The bulk modulus, Young's modulus, volume per atom and density given below were computed for 14 crystals that contain nickel at the SevenNet-0 level, with SevenNet 0.13.0 used for all runs.

| crystal | structure | bulk modulus (GPa) | Young's modulus (GPa) | volume per atom (Å³) | density (g/cm³) |
|---|---|---|---|---|---|
| MnFe2Ni | P3m1 | 241.72 | 296.6 | 10.7 | 8.7 |
| Co2NiPdPt2 | C2/m | 211.83 | 187.1 | 13.4 | 13.9 |
| CoNiCuRh | Cm | 204.72 | 164.2 | 12.1 | 9.7 |
| Co2NiPt | I4/mmm | 200.76 | 146.4 | 12.2 | 12.7 |
| Nb2VNi | Ama2 | 191.68 | 130.2 | 15.4 | 8.0 |
| MnFe2Co2Ni7 | Amm2 | 149.63 | 153.0 | 11.0 | 8.7 |
| CaMgNi4O8 | I-4 | 112.49 | 59.0 | 11.0 | 4.6 |
| Fe2Co3Ni3 | R-3m | 111.87 | 112.5 | 10.9 | 8.9 |
| Ni2CuS4 | spinel | 109.95 | 84.3 | 15.5 | 4.7 |
| Al5NiCu4 | C2/m | 109.32 | 82.4 | 13.7 | 5.4 |
| ScNiSb | half-Heusler | 96.52 | 84.6 | 19.1 | 6.5 |
| CoNiF4 | Cmmm | 92.22 | 71.2 | 11.8 | 4.6 |
| MnFe3CoNiPt2 | Amm2 | 87.17 | 114.3 | 12.5 | 12.1 |
| NiAgF4 | Cmmm | 69.16 | 33.6 | 13.6 | 4.9 |

The lowest Young's modulus is obtained for NiAgF4 (33.6 GPa) and the highest Young's modulus for MnFe2Ni (296.6 GPa). Where a crystal has a higher Young's modulus than another, its bulk modulus is in most cases higher as well. A counterexample is given by MnFe3CoNiPt2 and CaMgNi4O8. Although MnFe3CoNiPt2 has the higher Young's modulus (114.3 GPa against 59.0 GPa), a lower bulk modulus is obtained for it (87.17 GPa against 112.49 GPa). A mean Young's modulus of 188.0 GPa is obtained for the 3 crystals that contain manganese, compared with 105.0 GPa for the others.